With PBEsol in GPAW 26.7.0, the density and volume per atom were calculated for 11 crystals that contain phosphorus. The results are listed in the table.

```
crystal   structure  density (g/cm³)  volume per atom (Å³)
Ca3BiPO8        R3m             4.59                13.589
TaRe2WP4       Amm2            12.47                14.335
Al2SbP         P3m1             3.50                24.514
LiLaCdP2       Pmmm             5.55                19.168
InB2P3         Imm2             4.20                15.105
In6As5P          Pm             5.49                27.589
Nb2AsP           Pc             7.41                16.334
CaZn2P2       P-3m1             4.17                18.532
Li2PbBiP       P4mm             6.43                23.813
KZnP       P6_3/mmc             3.18                23.614
CaFe2P2      I4/mmm             5.09                13.947
```

Of all entries, the volume per atom of In6As5P is largest (27.589 Å³). That of Ca3BiPO8 is smallest (13.589 Å³). A clear link between density and volume per atom is not seen here. Density follows from the mean atomic mass and the volume per atom. The mass is divided by the volume. When u and Å³ are the units, multiplication by 1.6605 yields g/cm³. A close pair in density is formed by LiLaCdP2 and In6As5P, with 5.55 g/cm³ and 5.49 g/cm³. In volume per atom they are clearly apart: 19.168 Å³ and 27.589 Å³.